**Results for crystals that contain zirconium: minimum direct gap, effective electron mass and mean nearest-neighbour distance**

Here we collect 12 crystals that contain zirconium and their minimum direct gap, effective electron mass and mean nearest-neighbour distance. Every value was calculated with PBE, using the unnamed plane-wave code.

```
crystal,structure,minimum direct gap (eV),electron mass (mₑ),mean nearest-neighbour distance (Å)
Zr3HfSe8,I-42m,0.74,0.209,2.66
Zr4SeS7,R3m,0.39,0.288,2.58
BaSrZrHfO6,F-43m,3.45,0.504,2.27
CaZrO3,cubic perovskite,3.64,0.527,2.24
Sr3ZrSn2O9,P-3m1,3.09,0.326,2.22
ZrHfO4,Pc,3.87,1.629,2.09
Sr2ZrTiO6,Pmm2,2.91,0.800,2.09
ZrO2,P4_2/nmc,4.13,0.816,2.08
Zr3Sn3N8,P-6,1.06,0.343,2.06
PbZrO3,I4/m,2.46,0.426,2.04
Li2ZrTeO6,R3,3.19,0.780,1.97
ZrSiO4,P2_1,2.38,1.285,1.80
```

There is a rough trend that the minimum direct gap is larger where the effective electron mass is larger. ZrSiO4 and BaSrZrHfO6 do not follow this. The effective electron mass of ZrSiO4 is larger (1.285 mₑ versus 0.504 mₑ), but its minimum direct gap of 2.38 eV is smaller than the 3.45 eV of BaSrZrHfO6.

The largest minimum direct gap in the table belongs to ZrO2 (4.13 eV), the smallest minimum direct gap to Zr4SeS7 (0.39 eV). The 9 crystals that contain oxygen have a mean minimum direct gap of 3.24 eV, the others one of 0.73 eV.